### Crystals that contain tin: minimum direct gaps

The minimum direct gaps given here for 14 crystals that contain tin are computed values. They come from LDA calculations carried out with SIESTA. The atomic positions and cell shapes were taken from a prior PBEsol relaxation. The column for mean atomic mass needs no calculation. The formula of each crystal determines it.

```
crystal,mean atomic mass (u),minimum direct gap (eV)
CaSnB2O6 (R-3),28,4.09
Si4SnC5 (I-4m2),29,1.16
TiSnO4 (P6_3mc),38,3.75
SiGeSn2O8 (Cmmm),39,1.16
Zr2GeSnO8 (Cmm2),42,2.29
BaCaSn2O6 (P4/mmm),51,1.60
ZnSnO2 (R3m),54,0.80
Mg3Hf4SnO12 (Im-3),55,4.02
Cd2SnO4 (Pbam),58,0.46
Sn3N4 (P31c),59,0.40
Ba4HfSnPb2O12 (P4/mmm),73,0.35
Ge4SnTe5 (Cm),105,0.34
PtSnS (P2_13),115,0.97
Hf2CoAuSn2 (R3m),142,1.00
```

Minimum direct gap and mean atomic mass tend to move in opposite directions. Where the minimum direct gap is larger, the mean atomic mass is usually lower. Compare Mg3Hf4SnO12 with Si4SnC5. The minimum direct gap is 4.02 eV for Mg3Hf4SnO12 and 1.16 eV for Si4SnC5. The mean atomic mass, however, is 55 u for Mg3Hf4SnO12 and 29 u for Si4SnC5, so that of Mg3Hf4SnO12 is higher. Of all crystals listed, CaSnB2O6 has the largest minimum direct gap (4.09 eV). Ge4SnTe5 has the smallest minimum direct gap (0.34 eV).